Calculated maximum atomic spin moments of crystals that contain niobium

I ran LDA calculations in Quantum ESPRESSO for 19 crystals that contain niobium, and the table below gives the maximum atomic spin moments that came out of them. Before these calculations, the structures were relaxed with PBEsol. The mean atomic mass is listed only for reference, since it follows from the formula rather than from the calculations.

| crystal | structure | max. spin moment of an atom (μB) | mean atomic mass (u) |
|---|---|---|---|
| Ba2NbFeO6 | P4/mmm | 3.09 | 52 |
| NbCr2AlSe6 | R3 | 2.49 | 70 |
| NbCr2N3 | Immm | 1.84 | 40 |
| Ta3NbCr2C6 | Pmm2 | 1.75 | 68 |
| Ta2NbCr3C6 | Pmmm | 1.67 | 57 |
| NbVO4 | I-4m2 | 1.31 | 35 |
| TiNb2VO8 | Cm | 1.24 | 34 |
| NbVO4 | Pmn2_1 | 1.21 | 35 |
| NbVO4 | Cmmm | 1.17 | 35 |
| TiNbVWO8 | Pm | 1.12 | 42 |
| NbVO4 | P2_1/m | 1.10 | 35 |
| Ti2NbVO8 | Pmmm | 0.98 | 31 |
| NbCr5C6 | Pmmm | 0.92 | 35 |
| TiNb2VSe8 | Cm | 0.90 | 76 |
| NbCo2Ni | P4/mmm | 0.15 | 67 |
| NbVSe4 | Cmmm | 0.00 | 77 |
| NbRuO4 | Cmmm | 0.00 | 43 |
| Ti2TaNbO8 | C2/m | 0.00 | 41 |
| HfTi2NbO8 | C2/m | 0.00 | 41 |

Although the mean atomic mass of Ta3NbCr2C6 (68 u) is close to that of NbCo2Ni (67 u), the two crystals are quite far apart in maximum atomic spin moment, with 1.75 μB against 0.15 μB. Sorting the table by mean atomic mass does not bring the maximum atomic spin moment into any recognisable order. If you separate out the 5 crystals that contain chromium, their mean maximum atomic spin moment is 1.73 μB, against 0.88 μB for the remaining ones.